Here we have 10 films with (100) faces. Their ionisation energy, band gap and electron affinity were computed with HSE06@PBE, using GPAW. Before these calculations, the crystal structures were relaxed with a different method, PBE.

```
crystal       crystal structure              film  ionisation energy (eV)  band gap (eV)  electron affinity (eV)
CsClO3(100)              Pmn2_1            13.1 Å                     7.4           6.55                    0.82
BaClF(100)               P4/nmm            11.1 Å                     7.2           6.19                    0.98
LiSiNO(100)              Pca2_1            13.1 Å                     7.0           5.07                    1.93
Si2CN4(100)                Aea2            13.8 Å                     7.5           5.14                    2.33
YTaO4(100)                 P2_1            15.5 Å                     8.0           4.85                    3.10
Si4Ge(100)                 C2/m  16.9 Å, H-capped                     5.0           1.50                    3.50
ZnSO4(100)                  I-4             5.0 Å                     9.6           6.14                    3.50
Si3Ge(100)                 P2/m  12.8 Å, H-capped                     5.0           1.48                    3.53
Ga2SeS2(100)               Imm2             7.5 Å                     6.8           3.21                    3.64
GaAlAs2(100)              P-4m2             6.1 Å                     5.6           0.92                    4.65
```

The band gap runs from 0.92 eV for GaAlAs2(100) up to 6.55 eV for CsClO3(100). On the whole, a crystal with a larger band gap usually has a smaller electron affinity. The tendency does not hold for ZnSO4(100) compared with LiSiNO(100). Although the band gap of ZnSO4(100) is larger, at 6.14 eV against 5.07 eV, its electron affinity of 3.50 eV is larger than the 1.93 eV of LiSiNO(100). Taking the 4 crystals that contain oxygen on their own gives a mean band gap of 5.65 eV, against 3.07 eV for the others.